**Crystals of two elements: calculated net spin moment per atom and mean nearest-neighbour distance**

We calculate the net spin moment per atom and mean nearest-neighbour distance of 10 crystals of two elements with PBE, using VASP, and collect the results in the table below.

```
crystal  structure  net moment per atom (μB)  mean nearest-neighbour distance (Å)
Fe3Sn     P6_3/mmc                      1.72                               2.5368
HoTe     rock salt                      1.68                               3.1333
EuAg5       P6/mmm                      1.19                               2.9173
GdB6         Pm-3m                      0.97                               1.8358
CrSi      P6_3/mmc                      0.95                               2.3280
MoO2          I4/m                      0.67                               2.0088
FeSi     rock salt                      0.66                               2.3554
MnF2        rutile                      0.00                               2.1176
CrSb2         Pnn2                      0.00                               2.6990
In2Fe         Fmmm                      0.00                               2.7548
```

In this table the net spin moment per atom does not follow the mean nearest-neighbour distance in any clear way.